Here are 8 point defects in crystals that contain mercury with their maximum shift of a host atom, outward shift of the neighbours and defect formation energy, all calculated with SevenNet-0+D3(BJ) in SevenNet.

| crystal | crystal structure | defect | max. shift of a host atom (Å) | mean outward shift of neighbours (Å) | defect formation energy (eV) |
|---|---|---|---|---|---|
| MgHgSe2 | P3m1 | Se vacancy (next to 3 Hg and 1 Mg), cell of 35 atoms | 1.27 | −0.272 | 1.28 |
| AlInHgTe4 | I-4 | Al-on-In antisite, cell of 35 atoms | 0.17 | −0.171 | −0.22 |
| Hg2SO4 | P2/c | S vacancy, cell of 27 atoms | 1.20 | −0.512 | 7.84 |
| Mg4Hg2Te3Se3 | P3m1 | Mg-on-Hg antisite (next to 4 Te), cell of 48 atoms | 0.06 | −0.058 | −1.46 |
| Cd3Hg2Se2S3 | R3m | Hg-on-Se antisite (next to 4 Hg), cell of 40 atoms | 0.30 | 0.181 | 1.01 |
| Cd3Hg3TeSe5 | P3m1 | Se vacancy (site 5 of 5), cell of 35 atoms | 1.82 | −0.158 | 1.41 |
| Zn3CdHg3Te7 | R3m | Hg vacancy (site 3 of 3), cell of 41 atoms | 0.44 | −0.428 | 0.65 |
| CdHgTeS | R3m | Hg vacancy, cell of 27 atoms | 0.70 | −0.135 | 1.00 |

The maximum shift of a host atom is largest for the Se vacancy in Cd3Hg3TeSe5, at 1.82 Å, and smallest for the Mg-on-Hg antisite in Mg4Hg2Te3Se3, at 0.06 Å. The maximum shift of a host atom and the defect formation energy mostly go together. A larger maximum shift of a host atom usually comes with a higher defect formation energy. The Se vacancy in MgHgSe2 and the S vacancy in Hg2SO4 go against this: the Se vacancy in MgHgSe2 has the larger maximum shift of a host atom (1.27 Å against 1.20 Å), yet its defect formation energy is lower, 1.28 eV against 7.84 eV.

These are neutral defects, and the energies count atoms as exchanged with the pure elements.